The table lists the static permittivity, elastic constant C44 and electronic permittivity of 17 crystals that contain oxygen. All values were calculated with PBEsol in VASP. These results do not tell us which crystals can be made. Some of the crystals exist only on paper.

```json
[
  {"crystal": "LaCuO2 (R-3m)", "static relative permittivity": 12, "C44 (GPa)": 10.66, "electronic relative permittivity": 4.924},
  {"crystal": "NaIO4 (I4_1/a)", "static relative permittivity": 9, "C44 (GPa)": 14.31, "electronic relative permittivity": 3.354},
  {"crystal": "Zr3HfO8 (P-4m2)", "static relative permittivity": 55, "C44 (GPa)": 30.69, "electronic relative permittivity": 5.479},
  {"crystal": "Mg4TiSnO8 (F-43m)", "static relative permittivity": 10, "C44 (GPa)": 93.59, "electronic relative permittivity": 3.756},
  {"crystal": "NaTiSnBiO6 (R3)", "static relative permittivity": 46, "C44 (GPa)": 70.55, "electronic relative permittivity": 6.053},
  {"crystal": "SrHgO2 (R-3m)", "static relative permittivity": 7, "C44 (GPa)": 4.39, "electronic relative permittivity": 3.849},
  {"crystal": "Y2ScAlO6 (R-3)", "static relative permittivity": 25, "C44 (GPa)": 61.14, "electronic relative permittivity": 4.508},
  {"crystal": "CaTiO3 (R-3)", "static relative permittivity": 19, "C44 (GPa)": 59.23, "electronic relative permittivity": 4.755},
  {"crystal": "AlGaO3 (R3c)", "static relative permittivity": 13, "C44 (GPa)": 109.21, "electronic relative permittivity": 3.801},
  {"crystal": "NaNbO3 (R3c)", "static relative permittivity": 53, "C44 (GPa)": 42.36, "electronic relative permittivity": 5.418},
  {"crystal": "Al4CN2O (I-42m)", "static relative permittivity": 10, "C44 (GPa)": 148.14, "electronic relative permittivity": 5.116},
  {"crystal": "BiVO4 (P4/nbm)", "static relative permittivity": 65, "C44 (GPa)": 54.88, "electronic relative permittivity": 8.028},
  {"crystal": "HfGeO4 (I4_1/a)", "static relative permittivity": 18, "C44 (GPa)": 80.82, "electronic relative permittivity": 4.701},
  {"crystal": "LuNbSi2O8 (I-4m2)", "static relative permittivity": 14, "C44 (GPa)": 99.63, "electronic relative permittivity": 4.463},
  {"crystal": "ScGaIn2O6 (P-6m2)", "static relative permittivity": 15, "C44 (GPa)": 74.84, "electronic relative permittivity": 4.631},
  {"crystal": "MgTiO3 (R3c)", "static relative permittivity": 23, "C44 (GPa)": 74.50, "electronic relative permittivity": 5.157},
  {"crystal": "LiInO2 (P4_12_12)", "static relative permittivity": 8, "C44 (GPa)": 23.65, "electronic relative permittivity": 3.901}
]
```

The range of the elastic constant C44 runs from 4.39 GPa for SrHgO2 to 148.14 GPa for Al4CN2O. The elastic constant C44 does not follow the static permittivity in any clear way. Neither rises nor falls with the other. Among the crystals that contain aluminium, 3 in all, the mean elastic constant C44 is 106.16 GPa. Among the remaining ones it is 52.44 GPa.